Listed below are 16 crystals that contain tellurium with their Fermi velocity, degree of spin polarisation near the Fermi level and net spin moment per atom. These are calculated values, obtained with PBEsol in GPAW.

```
crystal,structure,mean Fermi velocity (×10⁵ m/s),degree of spin polarisation (%),net moment per atom (μB)
ZnCoTe2,R3m,3.502,11,0.4
CdCoTe2,R3m,3.152,22,0.4
KVTe2,R3m,1.191,97,0.5
Fe2TeO,R-3m,2.748,50,1.5
Co2TeO,P3m1,1.900,29,0.7
MnTe,wurtzite,1.379,71,2.5
MnCoTeSe,P3m1,3.029,7,0.8
V2SbTe,P-6m2,2.468,40,0.8
ZnFeTe2,R3m,1.346,77,0.9
CeTe,CsCl type,1.017,79,0.7
MnCrTeS,P3m1,2.668,59,0.2
MnCdTe2,P4/mmm,6.061,18,1.2
MnZnTe2,R-3m,4.885,6,0.9
CrPtTe2,P-3m1,4.857,5,0.8
MnZnTe2,P-6m2,2.721,3,1.2
MnCuTeSe,R3m,5.955,41,1.0
```

There is a general tendency for the Fermi velocity to be lower where the degree of spin polarisation near the Fermi level is higher. This does not hold for MnCuTeSe and MnZnTe2 (P-6m2). The degree of spin polarisation near the Fermi level of MnCuTeSe is higher, at 41 % against 3 %, but its Fermi velocity is higher, at 5.955 ×10⁵ m/s against 2.721 ×10⁵ m/s. It is worth keeping in mind that not all of these crystals are necessarily possible to make. Calculations like these cannot tell, and some exist only on paper.